### Calculated band gaps of crystals that contain barium

For 6 crystals that contain barium, the band gaps were calculated with GLLB-SC, using GPAW 26.7.0, and the results are collected in the table. The geometries come from a prior relaxation with PBEsol, a method other than the one used for the properties. The column of mean atomic mass comes from the formula, not from the calculations.

```
crystal    structure  band gap (eV)  mean atomic mass (u)
BaSrZr2O6     P4/mmm           6.31                  50.3
BaTi2PbO6       I4mm           3.47                  53.6
Ba4Bi2O       I4/mmm           1.50                 140.5
BaBrF         P4/nmm           8.31                  78.7
BaSrPI           R3m           3.16                  95.7
BaCa2F6        P-3m1          12.48                  36.8
```

As a rule, where the band gap is larger, the mean atomic mass is lower. The band gap of BaBrF is larger than that of BaSrZr2O6, 8.31 eV compared with 6.31 eV, and still its mean atomic mass is higher: 78.7 u for BaBrF, 50.3 u for BaSrZr2O6.

Not all of the crystals here are known to be makeable. Some exist only on paper, and the calculations do not settle the question.